## Calculated minimum direct gap and mean nearest-neighbour distance of crystals that contain zinc

The following table contains the minimum direct gap and mean nearest-neighbour distance of 20 crystals that contain zinc. None of the values are measured. They were obtained from calculations with rSCAN in VASP 6.6.1. While the other quantities were calculated, the mean atomic mass is obtained simply from the formula.

```
crystal      structure  mean atomic mass (u)  minimum direct gap (eV)  mean nearest-neighbour distance (Å)
ZnO           P4_2/mnm                  40.7                     1.21                               1.9414
ZnPt3O6           Cmmm                  74.7                     0.50                               2.0139
ZnF2            rutile                  34.5                     4.20                               2.0130
ZnS           wurtzite                  48.7                     2.78                               2.3318
ZnCd2F6          P-3m1                  44.9                     4.15                               2.2068
ZnSe          P4_2/mnm                  72.2                     1.98                               2.4286
MgZnMo2O8           P2                  34.1                     2.74                               1.8499
ZnO           wurtzite                  40.7                     1.24                               1.9724
ZnS        zinc blende                  48.7                     2.71                               2.3324
MgZnTe2O8           P2                  39.4                     2.22                               1.9135
ZnSe            P6_3mc                  72.2                     1.87                               2.4520
ZnTe            P6_422                  96.5                     0.94                               2.6921
ZnCd4Se5         I-4m2                  91.0                     1.07                               2.6008
ZnCdO2            P3m1                  52.4                     0.41                               2.0188
CaZnSeS           P3m1                  54.1                     2.27                               2.4940
ZnO        zinc blende                  40.7                     1.14                               1.9735
ZnSe          wurtzite                  72.2                     1.89                               2.4527
ZnS             P6_3mc                  48.7                     2.74                               2.3291
Zn2TeS            P3m1                  72.6                     0.69                               2.4151
ZnTe          wurtzite                  96.5                     1.79                               2.6458
```

As a rule, though not without exceptions, the crystals whose mean nearest-neighbour distance is larger are also those whose mean atomic mass is higher. A case that does not fit is that of ZnS (zinc blende) and ZnPt3O6. The mean nearest-neighbour distance is 2.3324 Å for ZnS (zinc blende) and 2.0139 Å for ZnPt3O6, and the mean atomic mass is 48.7 u and 74.7 u, so the crystal with the larger mean nearest-neighbour distance here has the lower mean atomic mass. CaZnSeS also departs from the tendency. Its mean nearest-neighbour distance of 2.4940 Å is larger than the 2.4151 Å of Zn2TeS, yet its mean atomic mass, 54.1 u, is lower than that of Zn2TeS, which is 72.6 u. The mean nearest-neighbour distance increases steadily along the series ZnO (wurtzite) 1.9724 Å, ZnS (wurtzite) 2.3318 Å, ZnSe (wurtzite) 2.4527 Å, ZnTe (wurtzite) 2.6458 Å, in which one element is replaced by the next one down its group. A similar mean nearest-neighbour distance does not guarantee a similar mean atomic mass. For ZnPt3O6 the two values are 2.0139 Å and 74.7 u, and for ZnF2 they are 2.0130 Å and 34.5 u. Among the crystals in the table, ZnTe (P6_422) has the largest mean nearest-neighbour distance, at 2.6921 Å, and MgZnMo2O8 the smallest, at 1.8499 Å.